## Results of a calculation of distance to the site's neighbours and density of states near the Fermi level for point defects in crystals that contain molybdenum

The following table gives calculated values of distance to the site's neighbours and density of states near the Fermi level for 12 point defects in crystals that contain molybdenum. The calculations were carried out in VASP 6.6.1 at the r2SCAN level.

| crystal | crystal structure | defect | mean distance to neighbours (Å) | DOS within 0.4 eV of the Fermi level (states/eV per atom) |
|---|---|---|---|---|
| WMo2 | CdI2 type | 11.1% Zr | 2.795 | 0.526 |
| ZrMoN2 | P-6m2 | 25% Hf | 2.295 | 0.457 |
| W3MoSi8 | P2/m | 6.25% As | 2.654 | 0.159 |
| WMo2C3 | P-6m2 | 12.5% Nb | 2.234 | 0.235 |
| TaMoN2 | P-6m2 | Nb-doped, cell of 36 atoms | 2.223 | 0.430 |
| TiMoN2 | P-6 | 16.7% Nb | 2.151 | 0.159 |
| Mo3Ge | Pm-3n | 16.7% W | 2.872 | 0.475 |
| TiMo7 | Cmmm | Ta-doped, cell of 32 atoms | 2.744 | 0.503 |
| NbMo2 | P-3m1 | 11.1% Ta | 2.777 | 0.526 |
| ReMoTe2S2 | Imm2 | 12.5% As | 2.664 | 0.340 |
| MoSi | P2_13 | 6.25% Bi | 2.912 | 0.605 |
| WMo3N4 | P-3m1 | Nb-doped, cell of 32 atoms | 2.237 | 0.383 |

Crystals with a higher density of states near the Fermi level tend to have a larger distance to the site's neighbours as well, although the trend is not strict. Not all crystals follow the trend, as Nb-doped TaMoN2 and W3MoSi8 with 6.25% As show. The density of states near the Fermi level is higher for Nb-doped TaMoN2 (0.430 states/eV per atom versus 0.159 states/eV per atom), but the distance to the site's neighbours of Nb-doped TaMoN2, 2.223 Å, is smaller than that of W3MoSi8 with 6.25% As, 2.654 Å.